### Crystals of space group R3m: volume per atom and density

For 14 crystals of space group R3m, PET-OMAD-S calculations in UPET 0.3.1 yield the volume per atom and density shown in the table. Unlike the other columns, the mean atomic mass follows from the formula rather than from the calculations.

| crystal | volume per atom (Å³) | density (g/cm³) | mean atomic mass (u) |
|---|---|---|---|
| Li2Au | 16.379 | 7.125 | 70.28 |
| Cd7SeS6 | 25.197 | 4.981 | 75.59 |
| AlIn3P4 | 24.097 | 4.267 | 61.92 |
| BaSrTi2O6 | 12.290 | 5.630 | 41.67 |
| AlGa2InP4 | 21.475 | 3.916 | 50.64 |
| MgS | 22.543 | 2.076 | 28.18 |
| MgCd4Se5 | 27.746 | 5.200 | 86.88 |
| NiIrRu2Si8 | 14.435 | 6.497 | 56.48 |
| Al5As4P | 22.384 | 3.454 | 46.56 |
| GaInBiSb | 33.105 | 6.462 | 128.82 |
| GaIn3N4 | 14.492 | 6.735 | 58.78 |
| GeSn3 | 31.678 | 5.619 | 107.19 |
| MgZnS2 | 20.840 | 3.064 | 38.45 |
| HfSi6Ge3C4 | 14.179 | 5.127 | 43.78 |

A higher mean atomic mass usually goes with a larger volume per atom in this set. The trend fails for NiIrRu2Si8 against MgS: NiIrRu2Si8 leads in mean atomic mass (56.48 u against 28.18 u), but its volume per atom is smaller (14.435 Å³ against 22.543 Å³). At 33.105 Å³, the volume per atom of GaInBiSb is the largest in the set. BaSrTi2O6 has the smallest, 12.290 Å³.

The calculations say nothing about whether each of these crystals can be made. Some of them exist only on paper.